### Change in volume per atom and distance to the site's neighbours of point defects in crystals that contain silicon

For 11 point defects in crystals that contain silicon, the change in volume per atom and distance to the site's neighbours were calculated with r2SCAN in VASP and collected in the table below.

| crystal | crystal structure | defect | change in volume (%) | mean distance to neighbours (Å) |
|---|---|---|---|---|
| Si9Ge | Cm | Co-doped, cell of 30 atoms | -1.37 | 2.2250 |
| ZrSi2 | Cmcm | Nb-doped, cell of 30 atoms | -1.19 | 2.7693 |
| Si3Sn2 | C2/m | 25% In | -0.13 | 2.6654 |
| Si9Ge7 | P3m1 | 4.76% As | 0.19 | 2.4549 |
| TiSiGe | Imm2 | 20% Al | 0.20 | 2.7736 |
| WSi2 | I4/mmm | Pt-doped, cell of 48 atoms | 0.48 | 2.6486 |
| SiSn | P-6m2 | 12.5% Pb | 1.04 | 2.7111 |
| W3MoSi8 | Cmmm | 12.5% Ge | 1.51 | 2.6551 |
| SiGe7 | P3m1 | Bi-doped, cell of 32 atoms | 3.50 | 2.7038 |
| PdPtSi2 | Pmn2_1 | 12.5% Sb | 4.95 | 2.7595 |
| Si3N4 | P6_3/m | 8.33% In | 4.98 | 2.0207 |

The largest change in volume per atom was calculated for Si3N4 with 8.33% In, at 4.98 %, and the smallest change in volume per atom for Co-doped Si9Ge, at -1.37 %. The distance to the site's neighbours and the change in volume per atom showed no evident connection among these crystals. Although the distance to the site's neighbours of TiSiGe with 20% Al (2.7736 Å) was close to that of PdPtSi2 with 12.5% Sb (2.7595 Å), the change in volume per atom differed markedly between them, 0.20 % against 4.95 %.